The table lists the change in volume per atom and distance to the site's neighbours of 8 point defects in crystals that contain silicon, calculated with PBEsol in VASP.

| crystal | crystal structure | defect | change in volume (%) | mean distance to neighbours (Å) |
|---|---|---|---|---|
| ZnSiO3 | R3m | 16.7% N | 0.422 | 1.8077 |
| CoNiSi4 | P4/mmm | 12.5% As, −1% biaxial strain in the (001) plane | 1.985 | 2.3404 |
| NiSi | P2_13 | 6.25% Cu | 0.896 | 2.4491 |
| Si3Ge3Sn2 | P3m1 | 8.33% Al, −1.5% biaxial strain in the (0001) plane | 0.472 | 2.4864 |
| SiSn | R-3m | 12.5% Al | -3.313 | 2.5559 |
| Co4Si3Ge | R3 | 6.25% Pt | 2.017 | 2.6163 |
| Si9Ge5 | R3m | 20% Bi | 5.929 | 2.7318 |
| CoSi | P2_13 | 25% Sb | 34.710 | 3.0386 |

The data show a general trend of change in volume per atom rising with distance to the site's neighbours. For SiSn with 12.5% Al and CoNiSi4 with 12.5% As the trend does not hold: SiSn with 12.5% Al has the larger distance to the site's neighbours (2.5559 Å, 2.3404 Å for CoNiSi4 with 12.5% As), and its change in volume per atom of -3.313 % is smaller than the 1.985 % of CoNiSi4 with 12.5% As. The distance to the site's neighbours of CoSi with 25% Sb, 3.0386 Å, is the maximum of the set. The minimum, 1.8077 Å, belongs to ZnSiO3 with 16.7% N.